## Computed formation energy, density of states near the Fermi level, maximum atomic spin moment and degree of spin polarisation near the Fermi level of selected crystals of space group Imm2

The table below gives the formation energy, density of states near the Fermi level, maximum atomic spin moment and degree of spin polarisation near the Fermi level of 8 crystals of space group Imm2, all calculated with PBEsol in GPAW.

| crystal | formation energy (eV/atom) | DOS within 0.2 eV of the Fermi level (states/eV per atom) | max. spin moment of an atom (μB) | degree of spin polarisation (%) |
|---|---|---|---|---|
| SrCaRu2O6 | -1.87 | 0.56 | 1.218 | 18.52 |
| CoNiCu2 | 0.11 | 1.07 | 1.576 | 66.55 |
| AlCo2Cu2 | -0.09 | 0.66 | 1.520 | 39.66 |
| CoCuAg | 0.36 | 1.38 | 1.575 | 75.83 |
| CoCu3 | 0.14 | 0.79 | 1.294 | 47.76 |
| SrZrFe2O6 | -2.21 | 0.54 | 2.606 | 74.86 |
| Co2NiCu2 | 0.13 | 1.05 | 1.646 | 67.75 |
| NiPt | -0.05 | 1.56 | 0.826 | 48.43 |

The degree of spin polarisation near the Fermi level is highest for CoCuAg and lowest for SrCaRu2O6, the two values being 75.83 % and 18.52 %. There is a general tendency for the maximum atomic spin moment to be larger in crystals with a higher degree of spin polarisation near the Fermi level. Compared with Co2NiCu2, CoCuAg has the higher degree of spin polarisation near the Fermi level (75.83 % against 67.75 %) and yet the smaller maximum atomic spin moment (1.575 μB against 1.646 μB). A further exception is found in NiPt and AlCo2Cu2. Although the degree of spin polarisation near the Fermi level of NiPt is higher, at 48.43 % compared with 39.66 %, its maximum atomic spin moment (0.826 μB) is smaller than that of AlCo2Cu2 (1.520 μB). With a degree of spin polarisation near the Fermi level of 75.83 %, CoCuAg nearly matches SrZrFe2O6 (74.86 %). Its maximum atomic spin moment of 1.575 μB, however, is clearly different from the 2.606 μB of SrZrFe2O6.